### Point defects in crystals that contain nitrogen: defect formation energy, maximum shift of a host atom and outward shift of the neighbours

Here we look at 9 point defects in crystals that contain nitrogen. Their defect formation energy, maximum shift of a host atom and outward shift of the neighbours were calculated in MACE 0.3.16 with MACE-MPA-0, and the table below shows the results.

| crystal | crystal structure | defect | defect formation energy (eV) | max. shift of a host atom (Å) | mean outward shift of neighbours (Å) |
|---|---|---|---|---|---|
| In3AsPN | P3m1 | As vacancy, cell of 23 atoms | 1.2 | 0.5 | -0.3 |
| ScGaN2 | R-3m | Sc vacancy, cell of 27 atoms | 5.0 | 0.1 | 0.1 |
| Sc2InN3 | C2/m | Sc vacancy (site 2 of 3), cell of 23 atoms | 6.9 | 0.1 | 0.1 |
| Ge2SnN4 | Imma | Ge-on-Sn antisite, cell of 28 atoms | -0.5 | 0.1 | -0.1 |
| Hf3TiN4 | Pm-3m | Ti vacancy, cell of 31 atoms | 1.7 | 0.1 | 0.1 |
| VN | P6_3/mmc | V vacancy (site 2 of 2), cell of 31 atoms | 0.6 | 0.1 | 0.0 |
| Hf4AlGaN2 | P-6m2 | Al vacancy, cell of 31 atoms | 2.3 | 0.1 | 0.0 |
| Ti4CN3 | P4/mmm | C-on-N antisite (site 2 of 2), cell of 32 atoms | 1.7 | 0.0 | 0.0 |
| Hf2CN | R-3m | C-on-N antisite, cell of 28 atoms | 1.5 | 0.0 | 0.0 |

Of all the crystals here, the Sc vacancy in Sc2InN3 has the highest defect formation energy (6.9 eV), while the Ge-on-Sn antisite in Ge2SnN4 has the lowest (-0.5 eV). As a rule, though not without exceptions, the crystals whose outward shift of the neighbours is larger are also those whose defect formation energy is higher. Contrary to this tendency, the Ti vacancy in Hf3TiN4 has a larger outward shift of the neighbours than the Al vacancy in Hf4AlGaN2 (0.1 Å against 0.0 Å), while its defect formation energy is lower (1.7 eV against 2.3 eV).

The defect energies are for neutral defects, with atoms exchanged with the pure elements.